**Computed density and volume per atom for a set of crystals that contain magnesium**

Using UPET with PET-OMat-S, I calculated the density and volume per atom of 10 crystals that contain magnesium, and these are the values. Unlike the other columns, the mean atomic mass follows directly from the formula.

```
crystal             mean atomic mass (u)  density (g/cm³)  volume per atom (Å³)
MgHgPb2As4 (I-4)                   117.4              6.3                  30.8
Mg3Hg3Te5Se (P3m1)                 116.0              5.6                  34.4
MgZn2Pb3Te6 (P3m1)                 128.5              5.6                  38.3
Mg2Hg2Te3S (Pmm2)                  108.1              5.5                  32.7
MgZnCdO3 (Cmc2_1)                   41.7              5.1                  13.7
MgSiSb2 (Pna2_1)                    74.0              4.0                  31.1
LiMg2Pd (Heusler)                   40.5              3.9                  17.1
MgSiAs2 (Pna2_1)                    50.6              3.5                  24.2
MgZnS2 (P-4m2)                      38.5              3.0                  21.6
Mg3Si (P6_3/m)                      25.2              2.0                  20.8
```

Crystals with a higher density mostly have a higher mean atomic mass as well. This does not hold for MgHgPb2As4 and MgZn2Pb3Te6. With 6.3 g/cm³ against 5.6 g/cm³, MgHgPb2As4 has the higher density, yet its mean atomic mass is lower: 117.4 u against 128.5 u. Since density is the mean atomic mass divided by the volume per atom, MgZn2Pb3Te6 can be less dense than MgHgPb2As4 despite its heavier atoms. Each atom takes up 38.3 Å³, against 30.8 Å³. The highest density I found is that of MgHgPb2As4 (6.3 g/cm³). The lowest density is that of Mg3Si (2.0 g/cm³).